# Calculated electronic permittivity, maximum zone-centre phonon frequency without LO shift and band gap for crystals of three elements

Listed here are 12 crystals of three elements with their electronic permittivity, maximum zone-centre phonon frequency without LO shift and band gap, as calculated with PBE in Quantum ESPRESSO.

| crystal | structure | electronic relative permittivity | max. phonon at Γ, no LO shift (cm⁻¹) | band gap (eV) |
|---|---|---|---|---|
| NaLiSe | half-Heusler | 4.08 | 236.6 | 2.505 |
| ZnPtF6 | R-3 | 3.21 | 583.0 | 1.968 |
| CaPdF6 | R-3 | 2.61 | 561.1 | 2.019 |
| ZrPtGe | half-Heusler | 17.78 | 202.6 | 1.192 |
| NbAlO4 | Cmmm | 5.15 | 799.9 | 1.450 |
| NaSbO3 | R-3 | 3.36 | 612.4 | 2.626 |
| ScAlO3 | Pnma | 4.44 | 695.0 | 4.620 |
| CaMgF4 | Cmmm | 2.06 | 457.4 | 6.733 |
| KInF4 | I-4m2 | 2.11 | 492.2 | 3.987 |
| Rb2PdC2 | P-3m1 | 5.04 | 1827.0 | 1.549 |
| Mg3CdF8 | Pm-3m | 2.31 | 467.9 | 4.551 |
| Tl3I2Br | P-6m2 | 5.12 | 91.6 | 1.996 |

Between maximum zone-centre phonon frequency without LO shift and band gap there is no evident link in these data. The highest maximum zone-centre phonon frequency without LO shift in the table belongs to Rb2PdC2 (1827.0 cm⁻¹), the lowest to Tl3I2Br (91.6 cm⁻¹).